Table of ionisation energy and surface energy: films that contain calcium

Here are the ionisation energy and surface energy of 18 films that contain calcium. None of these values is taken from experiment: each comes from my own PBE calculation in CP2K.

```
crystal            crystal structure    film  ionisation energy (eV)  surface energy (J/m²)
NaCaLaI6(11-20)                 P312   7.9 Å                     6.4                  0.144
K5Ca2Bi3(100)                 I4/mmm  11.3 Å                     2.6                  0.297
CaPbO2(100)                     Pmma   9.8 Å                     3.3                  0.313
CaF2(111)                   fluorite  12.6 Å                     8.0                  0.409
CaMoO4(001)                   I4_1/a   8.7 Å                     7.6                  0.425
Ca2Bi(001)                    I4/mmm   8.5 Å                     3.0                  0.437
CaWO4(001)                    I4_1/a   8.6 Å                     7.7                  0.442
SrCaTeS(11-20)                   R3m   4.4 Å                     4.7                  0.499
CaCd2As2(11-20)                P-3m1   4.5 Å                     4.7                  0.542
Ca2OsH6(111)                   Fm-3m   4.1 Å                     3.7                  0.549
SrCaGe(100)                     Pnma   8.2 Å                     2.2                  0.634
CaTa2O6(100)                P4_2/mnm   7.4 Å                     7.6                  0.712
CaZrSb2(11-20)                  R-3m   8.4 Å                     4.0                  0.771
SrCaTi2O6(100)                 I-42m  10.9 Å                     6.3                  0.854
CaSiGe(11-20)                    R3m   9.8 Å                     3.3                  0.914
Ca2HN(11-20)                   P-3m1   7.0 Å                     2.3                  0.917
CaZrCu2Sn2(11-20)                R3m   4.5 Å                     3.7                  1.096
CaO(110)                   rock salt   3.4 Å                     3.8                  1.222
```

I find the highest ionisation energy for CaF2(111) (8.0 eV) and the lowest for SrCaGe(100) (2.2 eV). Sorting the crystals by surface energy does not bring their ionisation energy into any recognisable order. Although Ca2Bi(001) and CaWO4(001) have nearly equal surface energies, 0.437 J/m² and 0.442 J/m², their ionisation energies of 3.0 eV and 7.7 eV are clearly different. The mean ionisation energy is 6.0 eV among the 6 crystals that contain oxygen and 4.0 eV among the others.